Calculated net spin moments per atom of crystals of three elements

The table lists the net spin moments per atom of 17 crystals of three elements, as calculated with PBEsol+U in VASP. Prior to these calculations, all structures were relaxed using PBEsol. Mean atomic masses are obtained from the formulas alone and were not calculated.

```
crystal	net moment per atom (μB)	mean atomic mass (u)
CrCuS2 (R3m)	0.750	44.92
KCrF3 (I4/mcm)	0.800	29.62
Ti3VO8 (C222)	0.083	26.88
SrCoO3 (cubic perovskite)	0.651	38.91
NbRuO4 (I-4m2)	0.040	43.00
Rb2MnTe2 (Ibam)	1.000	96.21
ErNbO4 (I-4m2)	0.500	54.03
SmMn2Si2 (I4/mmm)	1.851	63.28
DyTaO4 (P2/c)	0.833	67.91
BiFeO3 (cubic perovskite)	0.999	62.56
HfV3O8 (Pmmm)	0.250	38.28
BaFe2S4 (P6_322)	0.000	53.89
V2Mn2O7 (C2/m)	0.909	29.43
GdYGe2 (Amm2)	1.813	97.85
MgFe2O4 (I4_1/amd)	0.000	28.57
Eu4As2O (I4/mmm)	4.000	110.53
Li2FeCl4 (Cmmm)	0.570	30.22
```

The mean atomic mass is mostly higher where the net spin moment per atom is larger. This tendency is not followed by V2Mn2O7 and BaFe2S4. Although V2Mn2O7 has the larger net spin moment per atom (0.909 μB against 0.000 μB), its mean atomic mass is lower (29.43 u against 53.89 u). KCrF3 and NbRuO4 also depart from the tendency. Although a larger net spin moment per atom is found for KCrF3 (0.800 μB against 0.040 μB), its mean atomic mass is lower, with 29.62 u against 43.00 u for NbRuO4. Although Rb2MnTe2 and BiFeO3 have almost equal net spin moments per atom, 1.000 μB and 0.999 μB, their mean atomic masses are clearly different, at 96.21 u and 62.56 u.